For 11 crystals that contain zirconium, the table reports Debye temperature, Poisson's ratio and Young's modulus. All entries come from MACE-MPA-0 calculations run in MACE.

```
crystal      structure  elastic Debye temperature (K)  Poisson's ratio  Young's modulus (GPa)
Zr4Si5Ge3           Cm                          534.5             0.19                    244
Zr5Hf3N8          P3m1                          564.5             0.25                    365
Zr10SiSb6As      P-31m                          371.5             0.26                    185
Zr2VCN2           I4mm                          662.0             0.26                    337
ZrTi5C2N2           C2                          620.8             0.29                    249
ZrTaGe2         P4/mmm                          324.5             0.30                    161
Zr2CO             R-3m                          547.3             0.30                    264
ZrHfVN3          P-3m1                          527.4             0.30                    297
Zr3NbO8         I4/mmm                          570.8             0.33                    238
Zr4HfO10          R-3m                          525.7             0.34                    229
ZrNb3             P2/m                          206.0             0.43                     60
```

Values of Young's modulus range from 60 GPa for ZrNb3 up to 365 GPa for Zr5Hf3N8. Debye temperature and Young's modulus tend to rise together here: where the Debye temperature is higher, the Young's modulus is usually higher too.

Zr3NbO8 and ZrHfVN3 run against this tendency: Zr3NbO8 has the higher Debye temperature of the two (570.8 K against 527.4 K), yet its Young's modulus is lower (238 GPa against 297 GPa). Crystals that contain nitrogen, 4 in all, reach a mean Young's modulus of 312 GPa. The remaining ones come to 197 GPa.